# Calculated refractive indices at 589 nm with excitons of crystals of three elements

The refractive indices at 589 nm with excitons in this table were calculated for 13 crystals of three elements with G0W0+BSE. The calculations were run in VASP. All structures used here had first been relaxed with HSE06. The mean atomic mass follows from the formula, so it is not a calculated result.

| crystal | structure | mean atomic mass (u) | refractive index at 589 nm, with excitons |
|---|---|---|---|
| YBiO3 | P3m1 | 69 | 2.46 |
| Mg4Te3S | Cm | 64 | 2.40 |
| HfSi5N8 | I-4 | 31 | 2.29 |
| LiTaO3 | R3c | 47 | 2.29 |
| Cs2PtCl6 | Fm-3m | 75 | 1.77 |
| YBiO3 | P-3m1 | 69 | 2.47 |
| Ca2HfO4 | I4/mmm | 46 | 2.00 |
| LiNbO3 | R3c | 30 | 2.27 |
| AlBN2 | R3m | 16 | 2.18 |
| Ca2ZrO4 | I4/mmm | 34 | 2.01 |
| KNbO3 | P4mm | 36 | 2.41 |
| GaBN2 | R3m | 27 | 2.32 |
| NaNbO3 | cubic perovskite | 33 | 2.44 |

YBiO3 (P-3m1) shows the highest refractive index at 589 nm with excitons in the table (2.47), while the lowest belongs to Cs2PtCl6 (1.77). No clear connection between the refractive index at 589 nm with excitons and the mean atomic mass can be seen among these crystals. A similar refractive index at 589 nm with excitons does not mean a similar mean atomic mass here: Mg4Te3S and KNbO3 have refractive indices at 589 nm with excitons of 2.40 and 2.41, but mean atomic masses of 64 u and 36 u.